## How crystals of space group P-4 that contain oxygen compare in effective electron masses

For 7 crystals of space group P-4 that contain oxygen, we calculate the effective electron masses with PBEsol, running the calculations in GPAW, and collect the results in the table below. Unlike the other columns, the mean atomic mass needs no calculation beyond the formula itself.

```
crystal	mean atomic mass (u)	electron mass (mₑ)
Si6GeCO16	21	0.655
GaBP2O8	23	2.703
Si3GeO8	24	0.595
Si3SnO8	28	2.230
MgZn8SnO10	41	0.426
SrCa3Hf2Sn2O12	50	0.394
Sr3CaHf2Sn2O12	54	0.384
```

The effective electron mass ranges from 0.384 mₑ for Sr3CaHf2Sn2O12 up to 2.703 mₑ for GaBP2O8. Sort the crystals by mean atomic mass, and their effective electron masses mostly run the other way. With a mean atomic mass of 23 u, GaBP2O8 outranks Si6GeCO16 at 21 u. Its effective electron mass, however, comes out larger: 2.703 mₑ for GaBP2O8 against 0.655 mₑ for Si6GeCO16.